## Maximum shift of a host atom and outward shift of the neighbours of point defects in crystals that contain aluminium

Here are 17 point defects in crystals that contain aluminium. We calculated their maximum shift of a host atom and outward shift of the neighbours with PET-OMat-S, using UPET.

| crystal | crystal structure | defect | max. shift of a host atom (Å) | mean outward shift of neighbours (Å) |
|---|---|---|---|---|
| AlIn3O6 | R3 | In vacancy (site 2 of 3), cell of 39 atoms | 0.381 | 0.19 |
| TaAlO4 | I4_1md | O vacancy (next to 2 Al and 1 Ta), cell of 35 atoms | 0.327 | 0.26 |
| InAlSb2 | Pmn2_1 | Sb-on-Al antisite, cell of 32 atoms | 0.301 | 0.25 |
| AlSb | I-4m2 | Al vacancy, +1.6% biaxial strain in the (001) plane, cell of 53 atoms | 0.242 | -0.24 |
| AlGa2InO6 | R3 | In-on-Al antisite, cell of 40 atoms | 0.227 | 0.17 |
| Li2VAlO4 | P2/m | Li-on-Al antisite, cell of 32 atoms | 0.223 | 0.16 |
| AlInCdO4 | R3m | O vacancy (site 2 of 4), cell of 27 atoms | 0.215 | 0.22 |
| AlAgS2 | I-42d | Ag-on-Al antisite, cell of 32 atoms | 0.197 | 0.19 |
| GaAlP2 | R3m | Al-on-P antisite (next to 1 Al and 3 Ga), cell of 28 atoms | 0.184 | 0.14 |
| AlInSbP | Pmm2 | In-on-Al antisite, cell of 32 atoms | 0.158 | 0.15 |
| Al2In5P5N2 | Imm2 | In-on-Al antisite (next to 4 P), cell of 28 atoms | 0.154 | 0.15 |
| Al5As4P | R3m | As-on-Al antisite (site 1 of 5), cell of 40 atoms | 0.120 | 0.12 |
| Al2Cu | CdI2 type | Al-on-Cu antisite, cell of 27 atoms | 0.094 | 0.03 |
| Sc2AlN3 | P2/m | Al-on-Sc antisite (site 2 of 3), cell of 24 atoms | 0.088 | -0.07 |
| AlRuW | P3m1 | W-on-Ru antisite, cell of 27 atoms | 0.049 | 0.02 |
| Al3Rh | Cu3Au type | Al-on-Rh antisite, cell of 32 atoms | 0.035 | 0.03 |
| AlGaInP3 | P3m1 | Al-on-Ga antisite (site 1 of 2), cell of 36 atoms | 0.011 | -0.01 |

For the outward shift of the neighbours, the two ends are the O vacancy in TaAlO4 at 0.26 Å and the Al vacancy in AlSb at -0.24 Å. Now compare the maximum shift of a host atom with the outward shift of the neighbours. A larger maximum shift of a host atom mostly comes with a larger outward shift of the neighbours. Here's an exception. The maximum shift of a host atom of the Al vacancy in AlSb, 0.242 Å, is larger than the 0.154 Å of the In-on-Al antisite in Al2In5P5N2. Even so, the outward shift of the neighbours of the Al vacancy in AlSb is smaller: -0.24 Å, where the In-on-Al antisite in Al2In5P5N2 has 0.15 Å.